Lattice parameter b, lattice parameter a and formation energy of 6 crystals of space group P2_1/c that contain germanium, from PET-OMat-S calculations in UPET.

```
crystal  b (Å)  a (Å)  formation energy (eV/atom)
GaIr2Ge  6.831   6.20                     −0.2945
ZnGeN2   6.451   5.56                     −0.1781
Pd2SiGe  6.335   6.95                     −0.4899
PdIrGe2  6.303   7.29                     −0.4025
CoPdGe2  6.197   6.87                     −0.3327
NiPtGe2  6.047   7.18                     −0.3697
```

Formation energy is highest for ZnGeN2 (−0.1781 eV/atom) and lowest for Pd2SiGe (−0.4899 eV/atom). Where lattice parameter a is larger, formation energy is mostly lower. Against the trend, PdIrGe2 has a larger lattice parameter a than Pd2SiGe, 7.29 Å against 6.95 Å, while its formation energy of −0.4025 eV/atom is higher than the −0.4899 eV/atom of Pd2SiGe. Crystals that contain palladium (3 of them) average −0.4084 eV/atom in formation energy, against −0.2808 eV/atom for the others.